## Crystals that contain carbon: bulk modulus and elastic constant C33

The table below gives bulk modulus and elastic constant C33 for 11 crystals that contain carbon, calculated with MACE-MPA-0 using MACE.

| crystal | bulk modulus (GPa) | C33 (GPa) |
|---|---|---|
| HfCrCN (P4/mmm) | 242 | 543.96 |
| In2CS (R3m) | 26 | 27.35 |
| Si3Ge2Sn2C3 (P3m1) | 103 | 199.45 |
| Zr2CO (R-3m) | 224 | 385.06 |
| VMoC2 (P4/mmm) | 350 | 670.58 |
| Mn2ZnFeC (P4/mmm) | 159 | 360.87 |
| Cr4BC (I422) | 342 | 539.31 |
| YFeBC (P4mm) | 149 | 245.38 |
| WMoSiC (P3m1) | 232 | 334.52 |
| Ti2NbCN2 (P3m1) | 279 | 447.04 |
| Ti4AlInC2 (P-6m2) | 140 | 252.89 |

As a rule, the elastic constant C33 is higher where the bulk modulus is higher. This is a tendency, not a strict law. Cr4BC and HfCrCN are an example where the tendency fails: the bulk modulus of Cr4BC is higher (342 GPa against 242 GPa), and still its elastic constant C33, 539.31 GPa, is lower than the 543.96 GPa found for HfCrCN. The bulk modulus ranges from 26 GPa for In2CS to 350 GPa for VMoC2.